The table below lists the Poisson's ratio and formation energy of 16 crystals that contain magnesium, calculated with MACE-MPA-0 in MACE. The mean atomic mass follows from the formula of each crystal, so it is not a calculated result.

| crystal | mean atomic mass (u) | Poisson's ratio | formation energy (eV/atom) |
|---|---|---|---|
| SrMgO2 (Pnma) | 35.98 | 0.242 | -2.753 |
| MgZnAl3InO8 (Cm) | 29.53 | 0.321 | -2.580 |
| Mg2ZnCdO4 (C2/m) | 36.30 | 0.297 | -1.989 |
| Mg2Zn5O7 (R3m) | 34.82 | 0.344 | -1.906 |
| MgAs2O6 (P4_2/mnm) | 30.02 | 0.236 | -1.654 |
| Mg3Cu5O8 (Pm) | 32.41 | 0.410 | -1.357 |
| MgBi2O6 (Pmn2_1) | 59.81 | 0.248 | -1.313 |
| Mg2Zn2TeSe3 (R3m) | 67.99 | 0.320 | -0.861 |
| Mg3Sn3Se2S4 (P2/m) | 59.60 | 0.290 | -0.776 |
| Mg2ZnHgTe3Se (Aem2) | 97.04 | 0.326 | -0.658 |
| Mg4ZnCdAs4 (Pm) | 57.47 | 0.310 | -0.444 |
| Na4Mg4SbP3 (Cm) | 33.66 | 0.278 | -0.412 |
| MgBe2As2 (P-3m1) | 38.43 | 0.296 | -0.321 |
| Li4MgHg3 (Im-3m) | 81.73 | 0.260 | -0.305 |
| Mg2Ni (I4/mcm) | 35.77 | 0.305 | -0.166 |
| MgCd (R-3m) | 68.36 | 0.361 | -0.063 |

The Poisson's ratio ranges from 0.236 for MgAs2O6 to 0.410 for Mg3Cu5O8. The formation energy and the Poisson's ratio vary here without any evident relation to each other.